**Computed effective electron mass and minimum direct gap for crystals that contain lithium**

For 7 crystals that contain lithium, the table gives effective electron mass and minimum direct gap as calculated with revPBE+D3(BJ) in GPAW. The crystal structures were relaxed beforehand with another method, PBE. Only the formula is needed for the mean atomic mass, so this column is not a calculated result.

| crystal | electron mass (mₑ) | mean atomic mass (u) | minimum direct gap (eV) |
|---|---|---|---|
| CsLi6BiO6 (R-3m) | 0.45 | 34 | 1.588 |
| Li6AgBiO6 (R-3m) | 0.33 | 32 | 0.681 |
| RbLi6BiO6 (R-3m) | 0.49 | 31 | 1.608 |
| KLi6BiO6 (R-3m) | 0.52 | 28 | 1.632 |
| NaLi6BiO6 (R-3m) | 0.48 | 26 | 1.510 |
| SrLi2MgP2O8 (P-3) | 0.49 | 23 | 5.937 |
| CaLi2MgP2O8 (P-3) | 0.51 | 19 | 5.812 |

Of the crystals in the table, SrLi2MgP2O8 has the largest minimum direct gap, 5.937 eV, and Li6AgBiO6 the smallest minimum direct gap, 0.681 eV. On the whole, the crystals with a larger effective electron mass are also those with a larger minimum direct gap, with some exceptions. Compare KLi6BiO6 with SrLi2MgP2O8: KLi6BiO6 has the larger effective electron mass, 0.52 mₑ against 0.49 mₑ, and still its minimum direct gap (1.632 eV) is smaller than that of SrLi2MgP2O8 (5.937 eV).